We calculate elastic constants C44 for 16 crystals that contain potassium with PBEsol, running VASP, and list the results below. The mean atomic mass is not a calculated result. It follows directly from the formula.

```
crystal,C44 (GPa),mean atomic mass (u)
K3NaSe2O6 (P-3),9.86,33
KB6 (Pm-3m),79.25,15
CsKCdSe2 (P-4m2),6.49,88
KLiMnS2 (I-4m2),7.07,33
K4HgAs2 (R-3m),5.04,72
K2CdH4 (I4/mmm),13.89,28
K3Sb (P6_3/mmc),4.92,60
KCaF3 (cubic perovskite),16.85,27
K2NiCl4 (P4/mmm),8.34,40
KLiTe (P4/nmm),10.88,58
KAlO2 (Fd-3m),70.60,25
K3P (P6_3/mmc),5.47,37
KGaIn2 (F-43m),1.06,85
K2PdCl4 (P4/mmm),7.46,47
K2PtI4 (P4/mmm),4.39,112
Rb2KAsF6 (Fm-3m),2.99,40
```

The mean atomic mass and the elastic constant C44 tend to move in opposite directions: a higher mean atomic mass usually comes with a lower elastic constant C44. Not every pair follows the pattern. For CsKCdSe2 and Rb2KAsF6, the mean atomic masses are 88 u and 40 u, so CsKCdSe2 has the higher mean atomic mass, yet the elastic constants C44 are 6.49 GPa and 2.99 GPa, and the elastic constant C44 of CsKCdSe2 is the higher one. The comparison of KLiTe with KLiMnS2 yields a further exception. Here KLiTe shows the higher mean atomic mass, 58 u against 33 u for KLiMnS2, and still its elastic constant C44 is higher, namely 10.88 GPa rather than 7.07 GPa. For the elastic constant C44, KB6 leads the table with 79.25 GPa, and KGaIn2 comes last with 1.06 GPa.